## Calculated surface energy and mean nearest-neighbour distance of films that contain antimony

This table gives calculated surface energy and mean nearest-neighbour distance for 15 films that contain antimony. The calculations used MACE-MPA-0 and were run in MACE 0.3.16.

\begin{tabular}{lrrrr}
\hline
crystal & crystal structure & film & surface energy (J/m²) & mean nearest-neighbour distance (Å) \\
\hline
In5SbAs4(100) & I-4m2 & 8.8 Å & 0.432 & 2.68 \\
AlIn2Sb2As(010) & Imm2 & 13.3 Å & 0.391 & 2.65 \\
GaInSbAs(11-20) & P3m1 & 8.6 Å & 0.398 & 2.56 \\
TiGaSb(100) & Fdd2 & 4.0 Å & 0.980 & 2.66 \\
GaInSbN(11-20) & P3m1 & 7.7 Å & 0.235 & 2.16 \\
GaBSb2(11-20) & R3m & 8.1 Å & 0.323 & 2.36 \\
AlIn2Sb3(100) & I-4m2 & 9.2 Å & 0.419 & 2.76 \\
CaSb2O6(11-20) & P-31m & 10.5 Å & 1.264 & 2.02 \\
Ga2SbAs(11-20) & R3m & 8.5 Å & 0.435 & 2.52 \\
AlIn4SbP4(100) & I-4 & 4.7 Å & 0.815 & 2.52 \\
GaInSb2(11-20) & P3m1 & 6.7 Å & 0.344 & 2.70 \\
Mn2AlSb(100) & P2\_1 & 14.8 Å & 0.816 & 2.56 \\
Mg4Sb2O(001) & I4/mmm & 21.6 Å & 0.394 & 2.40 \\
TaNbSb2(100) & Imm2 & 7.3 Å & 1.367 & 2.81 \\
Ga3In2Sb5(100) & Imm2 & 8.9 Å & 0.396 & 2.70 \\
\hline
\end{tabular}

The mean nearest-neighbour distance does not follow the surface energy in any clear way.